Calculations with PBEsol in VASP supplied the densities for the 6 crystals of the CsCl type that contain tellurium listed here. The mean atomic mass is included for reference. It depends only on the formula and not on any calculation.

```json
[
  {"crystal": "PbTe", "density (g/cm³)": 9.27, "mean atomic mass (u)": 167.4},
  {"crystal": "SnTe", "density (g/cm³)": 7.54, "mean atomic mass (u)": 123.2},
  {"crystal": "CdTe", "density (g/cm³)": 7.83, "mean atomic mass (u)": 120.0},
  {"crystal": "RhTe", "density (g/cm³)": 10.61, "mean atomic mass (u)": 115.3},
  {"crystal": "NbTe", "density (g/cm³)": 9.44, "mean atomic mass (u)": 110.3},
  {"crystal": "TiTe", "density (g/cm³)": 7.55, "mean atomic mass (u)": 87.7}
]
```

Among these crystals, RhTe has the highest density, at 10.61 g/cm³, and SnTe the lowest, at 7.54 g/cm³. No consistent connection between mean atomic mass and density can be read from these values.